## On the lattice parameter c, density and formation energy of crystals of space group I-4

The following table holds calculated lattice parameter c, density and formation energy for 10 crystals of space group I-4. The calculations used OFR2 and were run in VASP. The mean atomic mass requires no calculation of the crystal. It follows from the formula alone. These calculations leave open whether all the crystals can be made, and a number of them exist only on paper.

| crystal | c (Å) | density (g/cm³) | mean atomic mass (u) | formation energy (eV/atom) |
|---|---|---|---|---|
| Be2SiGeP4 | 10.27 | 2.969 | 30.3 | −0.3604 |
| Na2AlGaS4 | 8.94 | 2.543 | 33.9 | −1.1789 |
| AlGaAu2S4 | 10.54 | 6.200 | 77.4 | −0.5341 |
| Lu4GeSnTe2 | 13.60 | 6.525 | 143.3 | −0.5342 |
| Be2SiGeAs4 | 10.73 | 4.510 | 52.3 | −0.2328 |
| BeCu2GeTe4 | 11.59 | 5.962 | 89.9 | −0.1795 |
| AlGaAg2S4 | 10.37 | 4.363 | 55.1 | −0.7128 |
| BeCu2GeSe4 | 10.67 | 5.450 | 65.6 | −0.4112 |
| CuAgHgSiTe4 | 11.94 | 6.521 | 113.8 | −0.1089 |
| YScV2O8 | 10.85 | 4.580 | 30.3 | −3.0552 |

The largest lattice parameter c in the table belongs to Lu4GeSnTe2, the smallest lattice parameter c to Na2AlGaS4. On the whole, a larger lattice parameter c goes with a higher density.

The tendency does not hold for YScV2O8 and AlGaAu2S4. Although YScV2O8 has a larger lattice parameter c (10.85 Å, compared with 10.54 Å), its density is lower: 4.580 g/cm³ against 6.200 g/cm³. Averaged over the 3 crystals that contain tellurium, the lattice parameter c is 12.38 Å. Over the remaining crystals it is 10.34 Å.